**A computational survey of volume per atom, minimum optical phonon frequency, maximum zone-centre phonon frequency without LO shift and minimum direct gap in crystals that contain hafnium**

This table lists 6 crystals that contain hafnium together with their volume per atom, minimum optical phonon frequency, maximum zone-centre phonon frequency without LO shift and minimum direct gap, each computed with optB88-vdW as implemented in CP2K.

| crystal | structure | volume per atom (Å³) | min. optical phonon at Γ (cm⁻¹) | max. phonon at Γ, no LO shift (cm⁻¹) | minimum direct gap (eV) |
|---|---|---|---|---|---|
| Zr3HfSe8 | P-3m1 | 25.8 | 56.6 | 248.92 | 0.5 |
| HfS2 | Pa-3 | 20.4 | −91.0 | 352.08 | 0.6 |
| HfSeS | C2/m | 23.8 | 54.6 | 306.83 | 0.7 |
| HfNiSn | half-Heusler | 19.3 | 162.3 | 202.28 | 1.1 |
| HfSiC2 | P3m1 | 13.1 | 172.4 | 764.43 | 1.4 |
| Sr2HfO4 | I4/mmm | 15.3 | 48.6 | 610.41 | 4.0 |

Values of the volume per atom range from 13.1 Å³ for HfSiC2 to 25.8 Å³ for Zr3HfSe8. The volume per atom and the minimum direct gap broadly move in opposite directions: where the former is larger, the latter is usually smaller. HfSeS and HfS2 run counter to this tendency. The volume per atom of HfSeS (23.8 Å³) exceeds that of HfS2 (20.4 Å³), whereas the minimum direct gap of HfSeS (0.7 eV) is larger than that of HfS2 (0.6 eV). Where a phonon frequency in the table is negative, it is to be read as imaginary. An imaginary frequency implies that this form of the structure is not stable.